## Density and volume per atom in crystals of space group P6_3/mmc that contain bromine

Here we look at 11 crystals of space group P6_3/mmc that contain bromine. The table shows their density and volume per atom. We calculated these values with PBE, using VASP. The column with the mean atomic mass needs no calculation. You can get it from the formula alone.

```
crystal	mean atomic mass (u)	density (g/cm³)	volume per atom (Å³)
KBr	59.5	2.1	46.5
Mg3Br	38.2	2.2	28.6
RbBr	82.7	2.6	53.2
SnBrCl3	61.0	3.3	30.5
TiH3Br	26.2	3.3	13.1
TaBr5	96.7	3.5	45.8
HgBr3	110.1	5.4	33.8
ZrSeBr	83.4	5.7	24.4
OsBr2	116.7	7.0	27.7
VRhBr2	78.4	7.4	17.6
Au3Br	167.7	12.6	22.1
```

Which crystal has the highest density? The answer is Au3Br, with 12.6 g/cm³. The lowest density is found for KBr, with 2.1 g/cm³. A pattern appears when we sort by density. As the density becomes higher, the mean atomic mass mostly becomes higher. Some crystals may break the pattern. The trend has exceptions, and VRhBr2 and TaBr5 are one example. VRhBr2 has a higher density than TaBr5 (7.4 g/cm³ versus 3.5 g/cm³). Still, the mean atomic mass of VRhBr2 is lower (78.4 u versus 96.7 u). At first this result may look odd. The atoms of TaBr5 are heavier, but TaBr5 is less dense than VRhBr2. The explanation is the volume per atom: 45.8 Å³ for TaBr5 and 17.6 Å³ for VRhBr2. Density is mean atomic mass over volume per atom. So the extra room in TaBr5 accounts for its lower density.